# Crystals that contain gallium, band gaps

Calculated band gaps for 7 crystals that contain gallium (HSEsol, VASP). The crystal structures used here come from relaxations done with PBEsol. The mean atomic mass is not a calculated result but follows from the formula.

```
crystal	structure	mean atomic mass (u)	band gap (eV)
ScGaO3	R-3	32.5	6.2
Al2GaInO6	Pm	33.5	4.2
ScGaCu2O4	P-3m1	38.2	2.5
YGaCu2O4	P-3m1	43.7	2.0
YSc3Ga3In2N9	P31m	43.8	3.0
AlGa2InS6	R3	47.4	1.9
Ga2InSbP2	P3m1	73.0	0.0
```

Most crystals with a higher mean atomic mass have a smaller band gap, but the trend is not strict. The trend fails for YSc3Ga3In2N9 and ScGaCu2O4. Although the mean atomic mass of YSc3Ga3In2N9 is higher (43.8 u, against 38.2 u), its band gap is larger, at 3.0 eV against 2.5 eV. For the 4 entries that contain oxygen, the mean band gap comes to 3.7 eV, against 1.6 eV for the others. Range of band gap: from 0.0 eV for Ga2InSbP2 up to 6.2 eV for ScGaO3.